# Volume per atom and maximum atomic spin moment in crystals of space group P-4m2, calculated values

Below are 9 crystals of space group P-4m2. The columns give their volume per atom and maximum atomic spin moment. These values come from PBE calculations in the unnamed plane-wave code. Mean atomic mass is taken from the formula. It is not part of the computed results.

| crystal | volume per atom (Å³) | max. spin moment of an atom (μB) | mean atomic mass (u) |
|---|---|---|---|
| TaCo3Rh3W | 13.3 | 0.27 | 106.29 |
| V3Ga2Fe3N2 | 11.4 | 1.56 | 48.78 |
| NbCo8Mo3 | 12.3 | 0.72 | 71.02 |
| Nb3Co8Mo | 12.6 | 0.49 | 70.51 |
| MgMnTe2 | 32.6 | 4.17 | 83.61 |
| Al2Fe3Mo3C2 | 12.7 | 1.72 | 53.34 |
| MgMnSe2 | 25.8 | 4.07 | 59.30 |
| MnCoPd3Pt3 | 14.8 | 3.86 | 127.30 |
| MgMnS2 | 22.0 | 3.93 | 35.84 |

The maximum atomic spin moment mostly grows with the volume per atom. A few crystals may break this pattern. Compare TaCo3Rh3W with V3Ga2Fe3N2. The volume per atom is larger for TaCo3Rh3W, at 13.3 Å³ against 11.4 Å³. The maximum atomic spin moment of TaCo3Rh3W, 0.27 μB, is nevertheless smaller than that of V3Ga2Fe3N2, 1.56 μB. MgMnTe2 has the largest maximum atomic spin moment in the table, at 4.17 μB. TaCo3Rh3W has the smallest, at 0.27 μB.